This table gives calculated density and volume per atom for 14 crystals that contain molybdenum. The method is r2SCAN, and the calculations were done in VASP. The mean atomic mass is taken from the formula of each crystal. It is not a result of the calculations.

| crystal | structure | density (g/cm³) | volume per atom (Å³) | mean atomic mass (u) |
|---|---|---|---|---|
| CsIn2MoF6 | Fm-3m | 4.354 | 21.83 | 57 |
| TiMoSi2Ge2 | C2 | 6.537 | 14.62 | 58 |
| V2WMoO8 | P1 | 6.787 | 10.39 | 42 |
| CrMo2SiN4 | P-6m2 | 7.533 | 9.04 | 41 |
| ZrMoN2 | P-3m1 | 8.040 | 11.11 | 54 |
| VMoGe4 | Cmmm | 8.187 | 14.79 | 73 |
| TaNbMo2As8 | Cm | 8.392 | 17.56 | 89 |
| W2MoSi6 | C222 | 8.742 | 13.34 | 70 |
| WMoSb2P2 | Cm | 8.890 | 18.22 | 98 |
| RuMo3Ge4 | R3 | 9.341 | 15.10 | 85 |
| Hf3Ti2MoN6 | Pm | 10.515 | 10.68 | 68 |
| Hf3MoC4 | Pm-3m | 11.921 | 11.83 | 85 |
| NbW2Mo3 | C2/m | 12.861 | 16.11 | 125 |
| Ta5Mo3 | R32 | 14.162 | 17.48 | 149 |

As a rule here, the density is higher in crystals whose mean atomic mass is higher. TaNbMo2As8 and Hf3Ti2MoN6 go against this. Although TaNbMo2As8 has the higher mean atomic mass of the two (89 u and 68 u), its density of 8.392 g/cm³ is lower than the 10.515 g/cm³ of Hf3Ti2MoN6. The volume per atom explains the difference. For TaNbMo2As8 it is 17.56 Å³, for Hf3Ti2MoN6 it is 10.68 Å³. That is enough to make TaNbMo2As8 the less dense crystal, even with its heavier atoms. Among these crystals, Ta5Mo3 has the highest density (14.162 g/cm³) and CsIn2MoF6 the lowest density (4.354 g/cm³).